## Crystals of four elements: calculated density of states near the Fermi level, volume per atom and formation energy

The table below lists the density of states near the Fermi level, volume per atom and formation energy of 16 crystals of four elements, calculated with PBE in CP2K 2026.2. Unlike the other columns, the mean atomic mass is taken from the formula rather than calculated. Calculations of this kind do not show whether all of these crystals can be made, and some exist only on paper.

| crystal | structure | DOS within 0.2 eV of the Fermi level (states/eV per atom) | mean atomic mass (u) | volume per atom (Å³) | formation energy (eV/atom) |
|---|---|---|---|---|---|
| ZrNbCN | P3m1 | 0.20 | 52.54 | 11.829 | −1.0840 |
| ZnIn2PbO6 | P-6m2 | 0.28 | 59.82 | 13.874 | −1.0830 |
| ZrHfNb2N4 | P2/m | 0.35 | 63.94 | 11.295 | −1.4805 |
| Ta2Cr2CN3 | C2/m | 0.39 | 64.99 | 9.533 | −0.6666 |
| Ti2Ta2Si3Ge | Pm | 0.48 | 76.81 | 15.837 | −0.3409 |
| TiCo3Ru3Mo | Pm | 1.20 | 77.98 | 13.022 | −0.1050 |
| Zr4ZnPbC2 | P-6m2 | 0.54 | 82.69 | 18.213 | −0.6504 |
| Pd3PtSi3Ge | Pm | 0.29 | 83.90 | 15.626 | −0.5104 |
| SnPbBi2O6 | P4/mmm | 0.17 | 83.99 | 17.036 | −0.6090 |
| LuPb2AsS6 | P4/mmm | 0.74 | 85.67 | 25.302 | −0.3860 |
| HfWSi2Ge2 | C2 | 0.26 | 93.96 | 15.993 | −0.1976 |
| CaZrPd2Sn2 | R3m | 0.75 | 96.93 | 23.992 | −0.6190 |
| TiTaCoRu | P4mm | 0.59 | 97.20 | 14.701 | −0.4181 |
| MgZn2Cd2Te5 | C2/m | 0.42 | 101.79 | 26.955 | −0.3962 |
| Y2GaSn2Bi | Amm2 | 0.40 | 115.66 | 27.210 | −0.4905 |
| Cs2AlAgI6 | P4/mmm | 0.13 | 116.21 | 42.182 | −1.0310 |

The largest volume per atom in the table belongs to Cs2AlAgI6 (42.182 Å³), the smallest to Ta2Cr2CN3 (9.533 Å³). Volume per atom and mean atomic mass tend to rise together here, with some exceptions. One exception: Zr4ZnPbC2 has the larger volume per atom (18.213 Å³ against 14.701 Å³ for TiTaCoRu), yet its mean atomic mass (82.69 u) is lower than that of TiTaCoRu (97.20 u).